## The mean nearest-neighbour distances of crystals that contain sodium from calculation

Here we turn to 6 crystals that contain sodium. Their mean nearest-neighbour distances, as listed in the table, come from calculations with PBE+U performed in GPAW 26.7.0. As for the mean atomic mass, it follows from the formula alone and is not a product of the calculations.

```
crystal,mean atomic mass (u),mean nearest-neighbour distance (Å)
KNaVF6 (F-43m),25.22,2.0506
K3NaCr2O8 (P-3m1),26.59,1.9408
NaCoO2 (R-3m),28.48,2.0572
NaCuO (P4/mmm),34.18,2.0391
Cs2NaCrF6 (Fm-3m),45.48,2.2513
NaWO3 (cubic perovskite),50.97,2.1166
```

- The largest mean nearest-neighbour distance in the table, 2.2513 Å, belongs to Cs2NaCrF6, whereas K3NaCr2O8 has the smallest, 1.9408 Å.
- A larger mean nearest-neighbour distance generally goes along with a higher mean atomic mass in this table.
- The tendency is not without exceptions. Thus KNaVF6 has a larger mean nearest-neighbour distance than K3NaCr2O8 (2.0506 Å against 1.9408 Å), yet its mean atomic mass is lower: 25.22 u compared with 26.59 u.